# Calculated maximum atomic spin moments of crystals of space group Cmmm

The following table collects maximum atomic spin moments for 11 crystals of space group Cmmm. These are calculated values, obtained with HSE03 using the unnamed plane-wave code. Before these calculations, the structures had been relaxed with another method, PBEsol. The mean atomic mass in the table is not a result of the calculations. It follows directly from the formula.

```
crystal	max. spin moment of an atom (μB)	mean atomic mass (u)
TiTaO4	0.439	48.80
TaRuO4	0.638	57.67
TiV3O8	0.823	27.39
NbV3O8	1.122	31.14
TaV3O8	1.127	38.48
V3WO8	1.378	38.72
VPO4	1.390	24.32
TaVO4	1.514	49.31
VSbO4	1.515	39.45
VAsF	1.982	48.29
VAsBr	2.170	68.59
```

Among the crystals in the table, VAsBr has the largest maximum atomic spin moment (2.170 μB), and TiTaO4 has the smallest maximum atomic spin moment (0.439 μB). No clear connection between the maximum atomic spin moment and the mean atomic mass can be seen among the crystals listed.